Here we give the densities of states near the Fermi level for 14 crystals of space group Pmm2. These are calculated values, obtained with PBE in FLEUR. The crystal structures used here had been relaxed beforehand with PBEsol. Unlike the other columns, the mean atomic mass comes from the formula alone, not from the calculations.

```json
[
  {"crystal": "ZrHf3", "DOS within 0.2 eV of the Fermi level (states/eV per atom)": 0.816, "mean atomic mass (u)": 157},
  {"crystal": "Ag3Ir", "DOS within 0.2 eV of the Fermi level (states/eV per atom)": 0.745, "mean atomic mass (u)": 129},
  {"crystal": "CuAuPdSn", "DOS within 0.2 eV of the Fermi level (states/eV per atom)": 0.383, "mean atomic mass (u)": 121},
  {"crystal": "CoCu2RhIr2", "DOS within 0.2 eV of the Fermi level (states/eV per atom)": 1.198, "mean atomic mass (u)": 112},
  {"crystal": "HfTiCuSb3", "DOS within 0.2 eV of the Fermi level (states/eV per atom)": 0.651, "mean atomic mass (u)": 109},
  {"crystal": "CoAg3", "DOS within 0.2 eV of the Fermi level (states/eV per atom)": 0.961, "mean atomic mass (u)": 96},
  {"crystal": "La2Al3Pb", "DOS within 0.2 eV of the Fermi level (states/eV per atom)": 0.428, "mean atomic mass (u)": 94},
  {"crystal": "Cu3Ag3Sn2", "DOS within 0.2 eV of the Fermi level (states/eV per atom)": 0.268, "mean atomic mass (u)": 94},
  {"crystal": "FeCoNiPt", "DOS within 0.2 eV of the Fermi level (states/eV per atom)": 0.997, "mean atomic mass (u)": 92},
  {"crystal": "NiCuAgSn", "DOS within 0.2 eV of the Fermi level (states/eV per atom)": 0.409, "mean atomic mass (u)": 87},
  {"crystal": "MnFeNi5Ir", "DOS within 0.2 eV of the Fermi level (states/eV per atom)": 1.055, "mean atomic mass (u)": 75},
  {"crystal": "Al4NiCu2Ir", "DOS within 0.2 eV of the Fermi level (states/eV per atom)": 0.313, "mean atomic mass (u)": 61},
  {"crystal": "FeNi", "DOS within 0.2 eV of the Fermi level (states/eV per atom)": 0.838, "mean atomic mass (u)": 57},
  {"crystal": "TiMoSi2", "DOS within 0.2 eV of the Fermi level (states/eV per atom)": 0.461, "mean atomic mass (u)": 50}
]
```

We see no consistent pattern linking mean atomic mass to density of states near the Fermi level among these crystals. Cu3Ag3Sn2 and CoCu2RhIr2 mark the lower and upper limits of the density of states near the Fermi level, with 0.268 states/eV per atom and 1.198 states/eV per atom respectively. Mean density of states near the Fermi level: 1.052 states/eV per atom for the 3 crystals that contain cobalt, 0.579 states/eV per atom for all others.